Calculated minimum direct gap, ionisation energy, surface energy relative to the bulk and H2 and electron affinity of films with (100) faces that contain germanium

Using VASP 6.6.1 with PBEsol, we computed the minimum direct gap, ionisation energy, surface energy relative to the bulk and H2 and electron affinity for a set of 7 films with (100) faces that contain germanium, listed in the table that follows.

```
crystal        crystal structure              film  minimum direct gap (eV)  ionisation energy (eV)  surface energy against bulk and H2 (J/m²)  electron affinity (eV)
SiGe4Sn(100)                Imm2   6.1 Å, H-capped                      1.1                     4.6                                       0.31                   3.563
Si2Ge3Sn(100)              I-4m2   4.1 Å, H-capped                      1.4                     4.7                                       0.27                   3.297
Si3Ge(100)                  C2/m   6.3 Å, H-capped                      1.3                     4.8                                       0.21                   3.537
SiGe2Sn(100)              Pmn2_1  10.3 Å, H-capped                      0.9                     4.5                                       0.28                   3.600
Si5Ge(100)                  Imm2   3.9 Å, H-capped                      2.0                     5.0                                       0.19                   3.062
SiGe(100)                  I-4m2   3.9 Å, H-capped                      1.9                     4.9                                       0.23                   3.021
SiGe5(100)                  Imm2   8.0 Å, H-capped                      1.1                     4.5                                       0.31                   3.389
```

Crystals with a higher ionisation energy mostly have a lower surface energy relative to the bulk and H2, though the trend is not strict. Not every crystal fits, though. SiGe4Sn(100) has an ionisation energy of 4.6 eV against 4.5 eV for SiGe2Sn(100), but its surface energy relative to the bulk and H2, at 0.31 J/m², is higher than the 0.28 J/m² of SiGe2Sn(100).